Here are the minimum direct gap and electron affinity of 8 films that contain selenium, as obtained from TASK calculations with VASP. All geometries come from an earlier relaxation with HSE06.

| crystal | crystal structure | film | minimum direct gap (eV) | electron affinity (eV) |
|---|---|---|---|---|
| SrAlGaSe4(100) | P4/nbm | 3.8 Å | 3.67 | 2.5 |
| Mg2CdSe3(010) | Cc | 6.3 Å | 3.84 | 2.4 |
| MgSn2Pb2Se5(010) | Imm2 | 12.0 Å | 1.85 | 2.7 |
| ZnAlAsSe(11-20) | R3m | 8.0 Å | 3.15 | 3.0 |
| AlCdAsSe(11-20) | R3m | 8.2 Å | 2.89 | 3.0 |
| MgSnPbSe3(11-20) | P3m1 | 4.1 Å | 3.27 | 2.1 |
| CuBSe2(110) | I-42d | 5.6 Å | 1.44 | 3.8 |
| Cd4HgTe4Se(100) | Imm2 | 9.1 Å | 2.14 | 3.4 |

The electron affinity ranges from 2.1 eV for MgSnPbSe3(11-20) up to 3.8 eV for CuBSe2(110). There is a tendency for the minimum direct gap to be smaller where the electron affinity is larger. ZnAlAsSe(11-20) has a larger electron affinity than MgSn2Pb2Se5(010) (3.0 eV vs. 2.7 eV), yet the minimum direct gap of ZnAlAsSe(11-20) is larger: 3.15 eV vs. 1.85 eV. For the 3 crystals that contain magnesium, the mean electron affinity comes to 2.4 eV, compared with 3.1 eV for all other entries.